### Crystals of space group Fm-3m that contain fluorine: band gap, volume per atom and density

This page collects calculated band gap, volume per atom and density for 10 crystals of space group Fm-3m that contain fluorine. The calculations used PBE in Quantum ESPRESSO. With PBE, calculated band gaps usually come out below the measured values. Volumes from PBE tend to be a little too large. As a result, densities are a little too low.

| crystal | band gap (eV) | volume per atom (Å³) | density (g/cm³) |
|---|---|---|---|
| K2NaCrF6 | 2.25 | 14.863 | 2.985 |
| Rb2KGaF6 | 5.91 | 18.011 | 3.630 |
| Rb2NaCrF6 | 2.21 | 15.758 | 3.793 |
| Cs2NiF6 | 1.76 | 20.919 | 3.868 |
| Cs2CuF6 | 0.00 | 21.014 | 3.893 |
| Cs2NaCrF6 | 2.15 | 17.260 | 4.375 |
| Rb2CrAgF6 | 1.59 | 16.850 | 4.383 |
| ScF3 | 3.30 | 9.559 | 4.427 |
| TiTl2AgF6 | 0.00 | 18.723 | 6.018 |
| Cs2AuPtF6 | 0.00 | 19.626 | 6.531 |

Crystals with a larger volume per atom mostly have a smaller band gap. An example against the trend: Rb2KGaF6 has a volume per atom of 18.011 Å³, Rb2NaCrF6 one of 15.758 Å³. The band gap of Rb2KGaF6 is 5.91 eV, which is larger than 2.21 eV for Rb2NaCrF6.